**Computed density of states near the Fermi level and distance to the site's neighbours of selected point defects in crystals that contain sulfur**

Below are the density of states near the Fermi level and distance to the site's neighbours of 7 point defects in crystals that contain sulfur. They were calculated, not measured. The method was vdW-DF-cx, and the program was SIESTA.

```
crystal	crystal structure	defect	DOS within 0.4 eV of the Fermi level (states/eV per atom)	mean distance to neighbours (Å)
NbWSe2S2	P3m1	25% Cl	0.200	2.525
Nb2CS2	–	25% N, sheet	0.261	2.273
Pt5Se8S2	P-3m1	12.5% Sb	0.291	2.657
TaS2	CdI2 type	25% Bi	0.337	2.708
TaMoS4	P-6m2	W-doped, cell of 24 atoms	0.334	2.426
GaAgSO	Pmm2	12.5% Cl	0.094	2.663
NbSn2S6	P-3m1	12.5% In	0.343	2.607
```

No crystal in the table exceeds the density of states near the Fermi level of NbSn2S6 with 12.5% In, which is 0.343 states/eV per atom. None falls below that of GaAgSO with 12.5% Cl, which is 0.094 states/eV per atom. The distances to the site's neighbours and the densities of states near the Fermi level of these crystals appear unrelated. Pt5Se8S2 with 12.5% Sb and GaAgSO with 12.5% Cl are close in distance to the site's neighbours, with 2.657 Å and 2.663 Å. They are far apart in density of states near the Fermi level, with 0.291 states/eV per atom and 0.094 states/eV per atom.